Density, transverse speed of sound, shear modulus and Poisson's ratio across crystals of three elements

The table below lists the density, transverse speed of sound, shear modulus and Poisson's ratio of 12 crystals of three elements, all calculated with SevenNet-l3i5 in SevenNet.

\begin{tabular}{lrrrrr}
\hline
crystal & structure & density (g/cm³) & transverse speed of sound (km/s) & shear modulus (GPa) & Poisson's ratio \\
\hline
Ca5Se4O & I4/mmm & 3.62 & 2.826 & 29 & 0.251 \\
Mg2TeSe & P4/nmm & 4.45 & 2.352 & 25 & 0.263 \\
Cs2CdF4 & I4/mmm & 4.84 & 1.679 & 14 & 0.307 \\
MgCdO2 & P4/mmm & 5.83 & 3.219 & 60 & 0.310 \\
Ti4CrN5 & I4/m & 5.49 & 4.476 & 110 & 0.311 \\
In2SbP & P3m1 & 5.02 & 1.923 & 19 & 0.311 \\
Zr4HfO10 & R-3m & 6.90 & 3.736 & 96 & 0.320 \\
Al2Ni9Ge & P4/mmm & 8.03 & 3.045 & 74 & 0.331 \\
HfMoC & P3m1 & 11.07 & 2.713 & 81 & 0.331 \\
Mn3Zn4Ni & Cmmm & 7.62 & 2.365 & 43 & 0.346 \\
VNiSb & half-Heusler & 7.47 & 2.381 & 42 & 0.347 \\
ScTaO4 & Pmn2\_1 & 4.03 & 2.447 & 24 & 0.396 \\
\hline
\end{tabular}

The highest shear modulus in the table belongs to Ti4CrN5 (110 GPa), and the lowest to Cs2CdF4 (14 GPa). The shear modulus and the transverse speed of sound broadly move together here, with a higher shear modulus typically paired with a higher transverse speed of sound. The tendency does not hold for HfMoC and MgCdO2. Although the shear modulus of HfMoC is higher (81 GPa against 60 GPa), its transverse speed of sound is lower than that of MgCdO2 (2.713 km/s against 3.219 km/s). A further exception is found in Mn3Zn4Ni and Ca5Se4O, where Mn3Zn4Ni has the higher shear modulus of the two (43 GPa versus 29 GPa) while its transverse speed of sound (2.365 km/s) is lower than that of Ca5Se4O (2.826 km/s).